Table of minimum direct gap and volume per atom for crystals of space group P4/mmm

The following table covers 9 crystals of space group P4/mmm and gives their minimum direct gap and volume per atom as calculated with PBEsol in VASP 6.6.1.

```
crystal     minimum direct gap (eV)  volume per atom (Å³)
KBaI2Br                        3.38                  54.1
CsTlSn2Cl6                     0.55                  32.8
CsKGe2Cl6                      0.53                  27.9
CsNaF2                         4.14                  21.6
YBi2IO4                        1.91                  18.0
Ba2CeTiO6                      2.10                  14.8
La2YAlO6                       1.70                  13.2
NbGaPb2O6                      1.13                  12.5
SrCaLi2H6                      1.33                   9.9
```

At 54.1 Å³, the volume per atom of KBaI2Br is the largest in the set. SrCaLi2H6 has the smallest, 9.9 Å³. In this set the minimum direct gap does not follow the volume per atom in any clear way. The mean volume per atom is 14.6 Å³ over the 4 crystals that contain oxygen and 29.3 Å³ over the others.